Values of band gaps in crystals with the zinc-blende structure

The table lists the band gaps of 13 crystals with the zinc-blende structure, calculated with AM05 in Elk. The crystal structures had been relaxed beforehand with PBE. Unlike the other columns, the mean atomic mass does not come from the calculations but from the formula.

| crystal | band gap (eV) | mean atomic mass (u) |
|---|---|---|
| TaGe | 0.000 | 127 |
| FeN | 0.000 | 35 |
| GeSn | 0.000 | 96 |
| SiSn | 0.402 | 73 |
| InP | 0.429 | 73 |
| SiGe | 0.588 | 50 |
| SnC | 0.694 | 65 |
| BAs | 1.155 | 43 |
| SiC | 1.268 | 20 |
| BeTe | 1.999 | 68 |
| BeSe | 2.610 | 44 |
| BeS | 3.042 | 21 |
| BN | 4.300 | 12 |

Replacing one element by the next one down its group lowers the band gap each time: BeS 3.042 eV, BeSe 2.610 eV, BeTe 1.999 eV. Crystals with a higher mean atomic mass tend to have a smaller band gap. BeTe has a higher mean atomic mass than FeN, 68 u against 35 u, but a larger band gap, 1.999 eV against 0.000 eV. This runs against the trend. Of the entries, 3 contain beryllium. Their mean band gap is 2.550 eV, compared with 0.884 eV for the remainder.